**A survey of longitudinal speed of sound, Poisson's ratio, transverse speed of sound and lattice parameter a in crystals of space group P-62m that contain nitrogen**

The table below lists the calculated longitudinal speed of sound, Poisson's ratio, transverse speed of sound and lattice parameter a of 6 crystals of space group P-62m that contain nitrogen, obtained with PET-OMat-S in UPET 0.3.1.

| crystal | longitudinal speed of sound (km/s) | Poisson's ratio | transverse speed of sound (km/s) | a (Å) |
|---|---|---|---|---|
| NbVCrN3 | 8.3 | 0.30 | 4.45 | 5.0008 |
| HfNb2Mo3N6 | 7.8 | 0.26 | 4.43 | 5.0804 |
| Hf2NbMo3N6 | 7.3 | 0.25 | 4.22 | 5.0908 |
| TaNb5N6 | 7.8 | 0.27 | 4.37 | 5.1814 |
| TaN | 6.3 | 0.26 | 3.58 | 5.2319 |
| Sc5GaN6 | 8.1 | 0.30 | 4.29 | 6.3698 |

The largest lattice parameter a in the table belongs to Sc5GaN6 (6.3698 Å), and the smallest to NbVCrN3 (5.0008 Å). The transverse speed of sound and the lattice parameter a tend to run counter to each other, with a higher transverse speed of sound generally accompanied by a smaller lattice parameter a. TaNb5N6 does not fit this tendency: its transverse speed of sound is higher than that of Hf2NbMo3N6 (4.37 km/s against 4.22 km/s), yet its lattice parameter a is larger (5.1814 Å against 5.0908 Å).

Calculations of this kind do not tell us whether all of these crystals can actually be made, and some of them exist only on paper.